Below are the mean nearest-neighbour distance, Poisson's ratio and Young's modulus of 10 crystals of space group Fm-3m that contain nitrogen. All values were calculated with PET-OMat-S in UPET.

```
crystal    mean nearest-neighbour distance (Å)  Poisson's ratio  Young's modulus (GPa)
Cu6Br3N                                   2.23            0.449                  16.59
Ca6SiGeN2                                 2.61            0.214                  93.39
Ca6PbBiN2                                 2.66            0.189                  98.07
Ca6SnBiN2                                 2.66            0.196                 101.17
Ca6BiSbN2                                 2.65            0.161                 110.91
Ti6AlTlN2                                 2.26            0.368                 117.45
Fe8CN                                     2.03            0.373                 122.11
In2Co6CN                                  2.08            0.310                 220.35
Mn8N                                      2.05            0.213                 243.67
ZrHf6TiN8                                 2.24            0.269                 348.84
```

Crystals with a higher Poisson's ratio mostly had a smaller mean nearest-neighbour distance. This did not hold for Ti6AlTlN2 and Mn8N. Ti6AlTlN2 had a higher Poisson's ratio (0.368, against 0.213 for Mn8N), and yet its mean nearest-neighbour distance was larger: 2.26 Å against 2.05 Å. Ca6SiGeN2 and Mn8N had nearly the same Poisson's ratio, 0.214 and 0.213, but clearly different mean nearest-neighbour distance: 2.61 Å against 2.05 Å.